# Computed values of minimum direct gap and ionisation energy for films with (110) faces that contain phosphorus

For 6 films with (110) faces that contain phosphorus, the table gives the minimum direct gap and ionisation energy as calculated with HSE06 in VASP. The structures entering these calculations are those obtained earlier by relaxation with PBE.

| crystal | crystal structure | film | minimum direct gap (eV) | ionisation energy (eV) |
|---|---|---|---|---|
| Al2SbP(110) | – | 8 Å, Sb at the surface | 1.1 | 4.800 |
| In2SbP(110) | – | 9 Å, P at the surface | 1.0 | 5.229 |
| GaP(110) | zinc blende | 11.7 Å | 2.5 | 5.774 |
| ZnGeP2(110) | I-42d | 3.9 Å | 2.1 | 6.181 |
| Al3PN2(110) | Cmc2_1 | 15.1 Å | 3.6 | 6.251 |
| AlP(110) | zinc blende | 7.8 Å | 2.6 | 6.276 |

The ionisation energy and the minimum direct gap mostly rise together: crystals with a higher ionisation energy usually show a larger minimum direct gap. The tendency does not hold for In2SbP(110) and Al2SbP(110). Although In2SbP(110) has a higher ionisation energy (5.229 eV, compared with 4.800 eV), its minimum direct gap is smaller: 1.0 eV against 1.1 eV. The highest ionisation energy in the table belongs to AlP(110), the lowest ionisation energy to Al2SbP(110).